This table holds calculated band gap, effective electron mass and effective hole mass for 10 crystals of space group Cm that contain phosphorus. I ran the calculations in GPAW at the GLLB-SC level. All calculations start from structures that I relaxed earlier with PBEsol.

<table>
<tr><th>crystal</th><th>band gap (eV)</th><th>electron mass (mₑ)</th><th>hole mass (mₑ)</th></tr>
<tr><td>Ga5As3P2</td><td>1.7</td><td>0.1</td><td>0.171</td></tr>
<tr><td>Ga4SbAsP2</td><td>0.5</td><td>0.1</td><td>0.172</td></tr>
<tr><td>GaIn4AsP4</td><td>1.2</td><td>0.1</td><td>0.175</td></tr>
<tr><td>Al2GaIn3As3P3</td><td>2.0</td><td>0.1</td><td>0.220</td></tr>
<tr><td>Ga5AsP4</td><td>2.4</td><td>0.3</td><td>0.222</td></tr>
<tr><td>Ga2AsP</td><td>1.7</td><td>0.2</td><td>0.224</td></tr>
<tr><td>Ga3InP4</td><td>2.1</td><td>0.2</td><td>0.238</td></tr>
<tr><td>B2PN</td><td>1.4</td><td>0.5</td><td>0.412</td></tr>
<tr><td>AsP2N5</td><td>4.3</td><td>0.5</td><td>1.215</td></tr>
<tr><td>As2PN5</td><td>3.4</td><td>0.3</td><td>1.622</td></tr>
</table>

Of the crystals listed, As2PN5 has the largest effective hole mass (1.622 mₑ) and Ga5As3P2 the smallest effective hole mass (0.171 mₑ). In most pairs of crystals, the one with the larger effective hole mass also has the larger effective electron mass. I note Ga3InP4 and Ga5AsP4 as one departure from the rule. The effective hole mass of Ga3InP4 (0.238 mₑ) is larger than that of Ga5AsP4 (0.222 mₑ), and still its effective electron mass, 0.2 mₑ, is smaller than 0.3 mₑ. The 7 crystals that contain gallium have a mean effective hole mass of 0.203 mₑ, the others one of 1.083 mₑ.